### Computed mean nearest-neighbour distance and surface energy for a set of films with (11-20) faces that contain arsenic

The mean nearest-neighbour distance and surface energy in this table belong to 7 films with (11-20) faces that contain arsenic and result from calculations with SevenNet-0 in SevenNet 0.13.0.

| crystal | crystal structure | film | mean nearest-neighbour distance (Å) | surface energy (J/m²) |
|---|---|---|---|---|
| GaInAsN(11-20) | P3m1 | 7.5 Å | 2.12 | 0.338 |
| Al2InSb2As(11-20) | P3m1 | 4.4 Å | 2.59 | 0.305 |
| Ga3SbAs2(11-20) | P3m1 | 4.1 Å | 2.49 | 0.346 |
| NiAs(11-20) | NiAs type | 5.5 Å | 2.35 | 0.884 |
| AlGa2SbAs2(11-20) | P3m1 | 4.1 Å | 2.48 | 0.364 |
| In3SbAsP(11-20) | P3m1 | 4.4 Å | 2.64 | 0.320 |
| Ba2AuPtAs2(11-20) | P-6m2 | 4.5 Å | 2.69 | 0.497 |

In this table the mean nearest-neighbour distance does not follow the surface energy in any clear way.